The table lists bulk modulus and maximum zone-centre phonon frequency without LO shift for 16 crystals that contain silicon, calculated with PET-OMat-S in UPET 0.3.1.

| crystal | structure | bulk modulus (GPa) | max. phonon at Γ, no LO shift (cm⁻¹) |
|---|---|---|---|
| CoIr3Si4 | Pm | 205.79 | 457 |
| TiVSi4 | P2/c | 153.95 | 446 |
| ZrNiRuSi2 | I-4m2 | 174.33 | 489 |
| SiGePb2 | R3m | 43.12 | 274 |
| TiVSi | P4/nmm | 148.52 | 407 |
| CdFe6Si | R-3m | 51.43 | 375 |
| NiPtRu6Si4 | Pm | 236.83 | 371 |
| Si3P4 | P6_3 | 74.43 | 526 |
| Ti3MoSi3Ge | Pm | 147.73 | 438 |
| W5Si9Sn | Fmm2 | 202.58 | 407 |
| Ti3VSi4 | Pmmm | 139.53 | 398 |
| SiTeO4 | Cmmm | 180.65 | 723 |
| MnCrSi2 | Pmn2_1 | 163.08 | 457 |
| Ru3Mo3SiGe2 | P-6 | 225.47 | 400 |
| Ni3RuSi8 | Cmmm | 158.14 | 403 |
| Ni3PdSi4 | P2_1/m | 157.17 | 415 |

Within these crystals, maximum zone-centre phonon frequency without LO shift says little about bulk modulus. Mean bulk modulus: 198.69 GPa for the 4 crystals that contain ruthenium, 139.00 GPa for the rest.

Bulk modulus is highest for NiPtRu6Si4, at 236.83 GPa, and lowest for SiGePb2, at 43.12 GPa. With maximum zone-centre phonon frequency without LO shift of 398 cm⁻¹ and 400 cm⁻¹, Ti3VSi4 and Ru3Mo3SiGe2 are near twins in that respect. In bulk modulus they differ: 139.53 GPa and 225.47 GPa.